### Calculated mean nearest-neighbour distance, effective hole mass and effective electron mass for crystals that contain phosphorus

We calculate the mean nearest-neighbour distance, effective hole mass and effective electron mass of 10 crystals that contain phosphorus with PBE+D3, running GPAW 26.7.0, and collect the results in this table. The mean atomic mass column needs only the formula of each crystal, not a calculation. These calculations do not show whether all of these crystals can be made, and some exist only on paper.

```
crystal	mean atomic mass (u)	mean nearest-neighbour distance (Å)	hole mass (mₑ)	electron mass (mₑ)
Ca2PI (R-3m)	60	2.970	0.680	0.45
GaAlP2 (P3m1)	40	2.378	0.316	0.36
Al2InP3 (P3m1)	44	2.396	0.307	0.35
AlP (wurtzite)	29	2.372	0.441	0.33
BaLiGaP2 (I-4m2)	55	2.654	0.265	0.32
MgZnPI (P3m1)	62	2.454	0.523	0.19
GaP (wurtzite)	50	2.384	0.243	0.18
AlGa2In2P5 (Cm)	55	2.410	0.217	0.10
InP (wurtzite)	73	2.555	0.147	0.05
AlGa2In2As3P2 (Cm)	68	2.455	0.116	0.05
```

The series AlP 0.33 mₑ, GaP 0.18 mₑ, InP 0.05 mₑ replaces one element by the next one down its group, and the effective electron mass drops at every step. In most cases, a crystal whose effective hole mass is larger also has a larger effective electron mass. The tendency does not hold for MgZnPI and Al2InP3. Although MgZnPI has a larger effective hole mass (0.523 mₑ, against 0.307 mₑ for Al2InP3), its effective electron mass of 0.19 mₑ is smaller than the 0.35 mₑ of Al2InP3. For the 4 crystals that contain indium, the effective electron mass averages 0.14 mₑ, compared with 0.30 mₑ for the rest.